## Results for point defects in crystals that contain silicon: defect formation energy and density of states near the Fermi level

The table lists the calculated defect formation energy and density of states near the Fermi level of 12 point defects in crystals that contain silicon. All values were obtained with r2SCAN in VASP.

| crystal | crystal structure | defect | defect formation energy (eV) | DOS within 0.4 eV of the Fermi level (states/eV per atom) |
|---|---|---|---|---|
| SiGeSn2 | P3m1 | O interstitial, cell of 33 atoms | −2.3 | 0.10 |
| Si2GeSnC2 | P3m1 | Ge vacancy (site 2 of 2), cell of 47 atoms | −0.5 | 0.08 |
| CoIrSi4 | P4/mmm | Co interstitial, cell of 25 atoms | 0.1 | 0.28 |
| NiSi | Pmmn | O interstitial, cell of 33 atoms | 0.6 | 0.27 |
| SnGeSiC | Pm | Si vacancy (next to 4 Ge), cell of 23 atoms | 0.6 | 0.12 |
| Si4GeSn2C5 | P3m1 | H interstitial, cell of 37 atoms | 0.6 | 0.07 |
| Si4SnC | Imm2 | Sn vacancy, cell of 29 atoms | 0.8 | 0.18 |
| VSiC2 | P3m1 | V interstitial, cell of 49 atoms | 1.0 | 0.41 |
| Co3NiSi8 | Pm-3m | Ni-on-Si antisite, cell of 24 atoms | 1.2 | 0.37 |
| ZrTi3Si8 | Amm2 | Ti-on-Si antisite (next to 4 Si, 2 Ti and 2 Zr), cell of 36 atoms | 1.3 | 0.35 |
| Zr4Co7Si6 | Im-3m | Si-on-Co antisite (6-fold site), cell of 34 atoms | 2.9 | 0.63 |
| VWSi2Ge2 | Amm2 | Si-on-W antisite, cell of 36 atoms | 3.9 | 0.29 |

Of the crystals listed, the Si-on-W antisite in VWSi2Ge2 has the highest defect formation energy (3.9 eV) and the O interstitial in SiGeSn2 the lowest defect formation energy (−2.3 eV). In general, a higher density of states near the Fermi level is accompanied by a higher defect formation energy. One deviation from the trend is found when the V interstitial in VSiC2 is compared with the Si-on-W antisite in VWSi2Ge2: with a higher density of states near the Fermi level (0.41 states/eV per atom against 0.29 states/eV per atom), the V interstitial in VSiC2 nevertheless has a defect formation energy that is lower (1.0 eV against 3.9 eV).

The defects considered carry no charge, and the pure elements were taken as the reservoirs for exchanged atoms.